The table lists Fermi velocity, lattice parameter a and density of states near the Fermi level for 8 crystals of space group F-43m. I calculated every value with PBE, running CP2K.

| crystal | mean Fermi velocity (×10⁵ m/s) | a (Å) | DOS within 0.2 eV of the Fermi level (states/eV per atom) |
|---|---|---|---|
| NbNiCu2 | 2.5 | 5.9707 | 0.93 |
| YMgScOs | 4.1 | 6.8926 | 0.66 |
| TiInAgPd | 3.0 | 6.5601 | 0.66 |
| TiGaAgPd | 3.0 | 6.3583 | 0.62 |
| TiAlAgPd | 2.4 | 6.3529 | 0.60 |
| CuAgPtSn | 8.9 | 6.4939 | 0.38 |
| LiGaAgPt | 9.7 | 6.2894 | 0.34 |
| AgAu2Sn | 9.4 | 6.8220 | 0.27 |

Where the Fermi velocity is higher, the density of states near the Fermi level tends to be lower. Compare YMgScOs with TiAlAgPd. The Fermi velocity of YMgScOs is higher (4.1 ×10⁵ m/s against 2.4 ×10⁵ m/s), and still its density of states near the Fermi level of 0.66 states/eV per atom is higher than that of TiAlAgPd, which is 0.60 states/eV per atom.